### Maximum atomic spin moment and basal-plane product of resistivity and mean free path for crystals that contain rhodium

Calculations with PBE in VASP provided the maximum atomic spin moment and basal-plane product of resistivity and mean free path for the 16 crystals that contain rhodium in the following table.

| crystal | structure | max. spin moment of an atom (μB) | basal-plane product of resistivity and mean free path (×10⁻¹⁶ Ω m²) |
|---|---|---|---|
| Al3Co2Rh | P4/mmm | 0.21 | 15.2 |
| Co2RhW | P4/mmm | 0.42 | 15.1 |
| NiRh | P4/nmm | 0.46 | 4.5 |
| NiPt2Rh | P3m1 | 0.89 | 4.6 |
| CoRhRu2 | P-6m2 | 1.15 | 4.9 |
| Co2RhIr | R-3m | 1.69 | 4.3 |
| CoRh | P3m1 | 1.72 | 5.3 |
| Co2NiRh | P3m1 | 1.77 | 6.1 |
| Co3Rh | P-6m2 | 1.78 | 6.6 |
| Co3Rh | R-3m | 1.80 | 5.4 |
| Co2AgRh | P3m1 | 1.82 | 7.0 |
| Co2NiRh | R-3m | 1.83 | 5.0 |
| Co2PtRh | R-3m | 1.93 | 4.9 |
| CoRh | WC type | 1.94 | 6.0 |
| FeNi2Rh | P3m1 | 2.69 | 6.1 |
| FePdRh2 | P4mm | 2.88 | 5.3 |

Sorting the entries by basal-plane product of resistivity and mean free path gives no recognizable pattern in the maximum atomic spin moment. At 15.2 ×10⁻¹⁶ Ω m², the basal-plane product of resistivity and mean free path of Al3Co2Rh is the largest in the table, while Co2RhIr has the smallest, 4.3 ×10⁻¹⁶ Ω m². Although the basal-plane product of resistivity and mean free path of Co3Rh (R-3m) (5.4 ×10⁻¹⁶ Ω m²) is close to that of FePdRh2 (5.3 ×10⁻¹⁶ Ω m²), their maximum atomic spin moment differs clearly, at 1.80 μB and 2.88 μB.